Films that contain strontium: mean nearest-neighbour distance, band gap and work function

None of the numbers in this table were measured. They are the mean nearest-neighbour distance, band gap and work function of 9 films that contain strontium, computed with PBEsol in Quantum ESPRESSO.

| crystal | crystal structure | film | mean nearest-neighbour distance (Å) | band gap (eV) | work function (eV) |
|---|---|---|---|---|---|
| BaSr(10-10) | – | 7 Å, Ba at the surface | 4.11 | 0.000 | 2.423 |
| Sr4Sb2O(100) | I4/mmm | 7.4 Å | 2.82 | 0.000 | 3.154 |
| BaSrSi4(100) | I-4m2 | 9.0 Å | 2.61 | 0.000 | 3.008 |
| Sr2CuO4(001) | I4/mmm | 18.3 Å | 2.08 | 0.000 | 3.817 |
| Sr2CuO3(010) | Immm | 5.9 Å | 2.10 | 0.000 | 3.413 |
| BaSrRuO4(100) | I4mm | 7.8 Å | 2.14 | 0.000 | 2.856 |
| SrLa(11-20) | WC type | 5.8 Å | 3.65 | 0.000 | 2.636 |
| BaSr2La(010) | – | 13 Å, La at the surface | 3.87 | 0.000 | 2.742 |
| Sr4AuAsC2(001) | – | 10 Å, As at the surface | 2.47 | 0.000 | 2.775 |

Crystals with a larger work function tend to have a smaller mean nearest-neighbour distance. The tendency does not hold everywhere. Compared with BaSrRuO4(100), Sr4Sb2O(100) has a larger work function (3.154 eV against 2.856 eV) but a larger mean nearest-neighbour distance (2.82 Å against 2.14 Å).

BaSr2La(010) and Sr4AuAsC2(001) are a near match in work function (2.742 eV and 2.775 eV) but not in mean nearest-neighbour distance, which is 3.87 Å for BaSr2La(010) and 2.47 Å for Sr4AuAsC2(001). Of all the crystals in the table, BaSr(10-10) has the largest mean nearest-neighbour distance, at 4.11 Å, and Sr2CuO4(001) has the smallest, at 2.08 Å.